Crystals of space group P4/mmm and their volume per atom and band gap

Below you'll find 16 crystals of space group P4/mmm with their volume per atom and band gap. These are calculated values. The method was PBE+D3, run in SIESTA 5.4.2.

| crystal | volume per atom (Å³) | band gap (eV) |
|---|---|---|
| Rb5PI2 | 53.8 | 0.6 |
| Cs2AgSbI6 | 44.7 | 0.0 |
| K2SnPbBr6 | 40.1 | 0.9 |
| K2SrH2Br2 | 31.8 | 3.0 |
| Rb2ClF | 31.2 | 4.7 |
| KLiBr2 | 29.6 | 4.1 |
| Mg5ZnSe6 | 20.4 | 0.7 |
| Ba2ZnHgO4 | 18.9 | 0.0 |
| Mg5ZnS6 | 17.6 | 1.4 |
| CsLiZnF4 | 16.4 | 4.1 |
| BaSrO4 | 15.7 | 2.7 |
| MgZn2CdO4 | 10.8 | 0.2 |
| MgZnO2 | 9.7 | 1.6 |
| Mg5ZnO6 | 9.6 | 2.9 |
| LiGaO2 | 8.6 | 0.7 |
| LiAlO2 | 7.6 | 3.8 |

The volume per atom of Rb5PI2 is the largest here, 53.8 Å³. The volume per atom of LiAlO2 is the smallest, 7.6 Å³. There is no clear link between band gap and volume per atom among these crystals. The 7 crystals that contain oxygen have a mean volume per atom of 11.6 Å³. The others average 31.7 Å³.